Calculations with rev-vdW-DF2 in VASP gave the maximum shift of a host atom, maximum gap near the Fermi level, defect formation energy and outward shift of the neighbours of 8 point defects in crystals that contain molybdenum. The table below shows the results.

```
crystal     crystal structure                                             defect  max. shift of a host atom (Å)  max. gap near the Fermi level (eV)  defect formation energy (eV)  mean outward shift of neighbours (Å)
W3MoTe8                  Pmm2   Mo-on-W antisite (site 2 of 3), cell of 24 atoms                          0.006                                0.78                        −0.624                                  0.00
WMo3Te8                  Imm2   W-on-Mo antisite (site 1 of 2), cell of 24 atoms                          0.004                                0.74                         0.601                                  0.00
MoTeSe                  P-6m2                Se-on-Te antisite, cell of 24 atoms                          0.038                                0.57                        −0.715                                 −0.04
WMoTeS3                  P3m1                 Mo-on-W antisite, cell of 24 atoms                          0.007                                0.50                        −0.242                                  0.00
W2Mo2Te5S3                 Pm   Te-on-S antisite (site 2 of 3), cell of 24 atoms                          0.068                                0.42                         1.185                                  0.07
WMoSe4                  P-6m2                       Mo vacancy, cell of 23 atoms                          0.056                                0.31                         5.080                                 −0.06
W2Mo2TeSe7                 Pm  Mo-on-Se antisite (site 2 of 7), cell of 24 atoms                          0.125                                0.24                         4.779                                 −0.05
WMoTe2Se2               P-6m2                Mo-on-Te antisite, cell of 24 atoms                          0.127                                0.20                         3.903                                 −0.13
```

Of the crystals in the table, the Te-on-S antisite in W2Mo2Te5S3 has the largest outward shift of the neighbours, at 0.07 Å. The Mo-on-Te antisite in WMoTe2Se2 has the smallest, at −0.13 Å. Crystals with a larger outward shift of the neighbours mostly have a larger maximum gap near the Fermi level as well. The Te-on-S antisite in W2Mo2Te5S3 and the Mo-on-W antisite in W3MoTe8 are an exception. The Te-on-S antisite in W2Mo2Te5S3 has the larger outward shift of the neighbours (0.07 Å against 0.00 Å). Yet its maximum gap near the Fermi level is smaller, at 0.42 eV against 0.78 eV. Averaged over the 4 crystals that contain selenium, the outward shift of the neighbours is −0.07 Å. Averaged over the others, it is 0.02 Å.